Calculations with SevenNet-0+D3(BJ) in SevenNet 0.13.0 gave the volume per atom, elastic constant C44 and elastic constant C11 of 8 crystals that contain chlorine, which are collected in the table below.

```
crystal             structure  volume per atom (Å³)  C44 (GPa)  C11 (GPa)
KCl                 rock salt                  30.8       7.53       49.4
CdCl2               CdI2 type                  25.7       3.90       49.8
ZnCl2                P4_2/nmc                  24.3       8.51       54.1
BaLiCl3      cubic perovskite                  23.0      17.00       68.5
MgCl2               CdI2 type                  22.5       4.54       65.7
Ca2NCl                  P-3m1                  18.8      16.57      121.1
Ca3Ga2Cl2O5            I4/mmm                  14.0      43.77      147.9
Li3Cl2F                I4/mmm                  13.9      26.02       78.2
```

The table showed a tendency for the elastic constant C11 to be higher in crystals where the elastic constant C44 was higher. Compared with CdCl2, KCl had a higher elastic constant C44, 7.53 GPa against 3.90 GPa, and yet a lower elastic constant C11, 49.4 GPa against 49.8 GPa, contrary to the tendency. The elastic constant C44 ranged from 3.90 GPa for CdCl2 to 43.77 GPa for Ca3Ga2Cl2O5.